### The elastic constant C11 and mean nearest-neighbour distance of crystals that contain yttrium

The table below lists the elastic constant C11 and mean nearest-neighbour distance of 13 crystals that contain yttrium. All values were calculated with PET-OMat-S in UPET.

| crystal | C11 (GPa) | mean nearest-neighbour distance (Å) |
|---|---|---|
| YInAg (I4mm) | 72.5 | 3.0460 |
| Y2MoGeS8 (I-4m2) | 81.1 | 2.3149 |
| Y3ScHg4 (Im-3m) | 89.5 | 3.1872 |
| LiYS2 (R-3m) | 112.5 | 2.7322 |
| YTiFe4 (F-43m) | 153.6 | 2.6166 |
| Y2Pt2BiSb (R3m) | 158.1 | 2.8602 |
| YMn2Al3 (P6/mmm) | 161.9 | 2.6467 |
| YAl2 (cubic Laves) | 163.8 | 2.9451 |
| Y2ScGaN4 (P-42m) | 167.5 | 2.1131 |
| LaYB8C4 (I4/mmm) | 288.3 | 1.7695 |
| Y2Sc3N5 (I4/mmm) | 352.3 | 2.2559 |
| YAl3O6 (R3) | 356.2 | 1.9201 |
| YNbN2 (P6_3/mmc) | 408.0 | 2.2902 |

Of all the crystals in the table, Y3ScHg4 has the largest mean nearest-neighbour distance, 3.1872 Å, and LaYB8C4 has the smallest, 1.7695 Å. As a general tendency, the elastic constant C11 is lower where the mean nearest-neighbour distance is larger. YAl2 and Y2MoGeS8 go against this. With 2.9451 Å, YAl2 has the larger mean nearest-neighbour distance (for Y2MoGeS8 it is 2.3149 Å), but the elastic constant C11 of YAl2, 163.8 GPa, is higher than that of Y2MoGeS8, 81.1 GPa. Y2MoGeS8 and YNbN2 have nearly the same mean nearest-neighbour distance (2.3149 Å and 2.2902 Å), but clearly different values of the elastic constant C11: 81.1 GPa and 408.0 GPa.